## Results for crystals of two elements: minimum optical phonon frequency, density and minimum direct gap

We calculate minimum optical phonon frequency, density and minimum direct gap for 16 crystals of two elements with PBEsol, using the unnamed code, and list them below.

```
crystal	structure	min. optical phonon at Γ (cm⁻¹)	density (g/cm³)	minimum direct gap (eV)
Si3Ge5	P3m1	50.77	4.295	0.190
HfS2	Fd-3m	49.91	6.054	0.397
SiGe5	Imm2	76.00	4.860	0.466
Si3Ge	Pm	73.91	3.155	0.522
OsSi	P2_13	120.40	13.591	0.564
CdTe	R3m	23.75	5.832	0.674
BaAs	P-6m2	82.41	5.061	0.676
Ga3Ru	P4_2/mnm	64.77	7.422	0.719
In2O3	R3m	90.83	6.872	0.921
CdO2	Pa-3	78.95	6.446	1.309
In2S3	Cc	46.94	4.251	1.532
PtP2	Pa-3	126.30	9.242	1.583
ZnO2	Pa-3	126.95	5.604	2.358
AlN	wurtzite	234.97	3.253	4.095
Si3N4	P31c	190.87	3.163	4.613
SrF2	fluorite	212.61	4.371	7.002
```

The minimum direct gap is largest for SrF2, at 7.002 eV, and smallest for Si3Ge5, at 0.190 eV. Sorting by minimum direct gap roughly sorts by minimum optical phonon frequency too: the larger the minimum direct gap, the higher the minimum optical phonon frequency, on the whole.

Exceptions exist, among them In2S3 and OsSi. The minimum direct gap of In2S3 is larger (1.532 eV versus 0.564 eV), while its minimum optical phonon frequency is lower (46.94 cm⁻¹ versus 120.40 cm⁻¹). Another case: CdTe shows a larger minimum direct gap than Si3Ge5 does (0.674 eV and 0.190 eV), and still its minimum optical phonon frequency, at 23.75 cm⁻¹, is lower than the 50.77 cm⁻¹ of Si3Ge5.